## Table of density of states near the Fermi level, mean nearest-neighbour distance and work function for films with (110) faces

For 12 films with (110) faces, the density of states near the Fermi level, mean nearest-neighbour distance and work function were calculated with LDA using CP2K, and the results are collected in the following table.

| crystal | crystal structure | film | DOS within 0.2 eV of the Fermi level (states/eV per atom) | mean nearest-neighbour distance (Å) | work function (eV) |
|---|---|---|---|---|---|
| SiSn2(110) | – | 12 Å, Si at the surface | 0.73 | 2.792 | 4.9 |
| InSn2(110) | – | 12 Å, In at the surface | 0.58 | 2.950 | 4.1 |
| TiAg(110) | P4/nmm | 6.1 Å | 1.22 | 2.748 | 4.3 |
| MgNi(110) | CsCl type | 6.4 Å | 0.50 | 2.508 | 4.2 |
| Mo(110) | bcc | 8.9 Å | 0.91 | 2.626 | 5.2 |
| Al5Cu2(110) | – | 10 Å, Cu at the surface | 0.32 | 2.462 | 4.6 |
| LaC2(110) | I4/mmm | 11.2 Å | 0.32 | 1.725 | 2.8 |
| V2CN(110) | P4/mmm | 4.1 Å | 0.92 | 1.946 | 4.2 |
| LaB6(110) | Pm-3m | 8.8 Å | 0.29 | 1.849 | 5.3 |
| YSc2Cu3(110) | – | 7 Å, Sc at the surface | 1.12 | 2.724 | 3.7 |
| Al5Co2(110) | – | 10 Å, Co at the surface | 0.64 | 2.369 | 4.6 |
| ZrTiSi2Ge2(110) | F222 | 6.5 Å | 0.50 | 2.497 | 4.5 |

The work function ranges from 2.8 eV for LaC2(110) to 5.3 eV for LaB6(110). The density of states near the Fermi level does not follow the work function in any evident way here. Although Mo(110) and LaB6(110) are almost equal in work function, at 5.2 eV and 5.3 eV, their density of states near the Fermi level differs markedly: 0.91 states/eV per atom against 0.29 states/eV per atom.